Table of defect formation energy and maximum shift of a host atom for aluminium interstitials in crystals that contain nitrogen

Below are defect formation energy and maximum shift of a host atom of 13 aluminium interstitials in crystals that contain nitrogen. All values were calculated with PET-OMat-S using UPET 0.3.1.

```
crystal	crystal structure	defect	defect formation energy (eV)	max. shift of a host atom (Å)
AlGaAsN	P3m1	Al interstitial, cell of 37 atoms	-1.97	1.4
Al3GaB2N6	Cm	Al interstitial, cell of 37 atoms	1.38	2.2
Al3Ga2InN6	P3m1	Al interstitial, cell of 49 atoms	5.17	0.4
GaAlN2	Cm	Al interstitial, cell of 37 atoms	6.39	1.1
YAlInN3	P3m1	Al interstitial, cell of 25 atoms	4.42	0.6
ScAlN2	P3m1	Al interstitial, cell of 37 atoms	4.53	1.5
AlGa2N3	Cm	Al interstitial, cell of 37 atoms	6.36	1.4
AlN	wurtzite	Al interstitial, cell of 37 atoms	8.63	1.9
YAlGa4N6	Cm	Al interstitial, cell of 37 atoms	5.52	0.5
AlGa2As2N	Pm	Al interstitial, cell of 25 atoms	1.39	1.1
Al3BN4	P-42m	Al interstitial, +2.4% biaxial strain in the (001) plane, cell of 33 atoms	4.26	1.8
Al7GaP2N6	Cm	Al interstitial, cell of 33 atoms	2.39	0.8
Al5GaN6	Cm	Al interstitial, cell of 25 atoms	6.83	1.9
```

Of all entries, the Al interstitial in AlN reaches the highest defect formation energy (8.63 eV), while the Al interstitial in AlGaAsN has the lowest (−1.97 eV). Sorting by maximum shift of a host atom gives no recognizable pattern in defect formation energy. These are neutral defects, and their energies use the pure elements as the source and sink of atoms.